### The band gaps of crystals of four elements

Calculations with PBE0@PBE in GPAW 26.7.0 give the band gaps of the 9 crystals of four elements listed in the table below. A word on the structures: they were relaxed with r2SCAN+rVV10 before the calculations reported here. The mean atomic mass needs no calculation of this kind, since the formula determines it.

\begin{tabular}{lrrr}
\hline
crystal & structure & band gap (eV) & mean atomic mass (u) \\
\hline
NbPb2BiO6 & Pmm2 & 3.0 & 81.2 \\
GeBi2Sb2Se7 & P3m1 & 1.0 & 107.2 \\
TaPb2BiO6 & Pmm2 & 3.0 & 90.0 \\
Ba2TaBiO6 & Pmm2 & 3.6 & 76.1 \\
Sr2GeSnF8 & P4mm & 5.5 & 43.2 \\
GeBi2Sb2Te7 & P3m1 & 1.2 & 135.6 \\
MgZrGe2O5 & P3m1 & 3.1 & 37.9 \\
GeBi2Sb2S7 & P3m1 & 1.6 & 79.9 \\
GeSnPb2F8 & P4mm & 5.2 & 63.1 \\
\hline
\end{tabular}

The band gap spans a range from 1.0 eV for GeBi2Sb2Se7 up to 5.5 eV for Sr2GeSnF8. The mean atomic mass tends to run against the band gap. Crystals whose band gap is larger mostly show a lower mean atomic mass, though not in every case. GeSnPb2F8 is an exception: its band gap is larger than that of MgZrGe2O5 (5.2 eV against 3.1 eV), yet its mean atomic mass is higher, 63.1 u against 37.9 u. It is useful to split the table. The 3 crystals that contain antimony average 1.3 eV in band gap, while the others average 3.9 eV.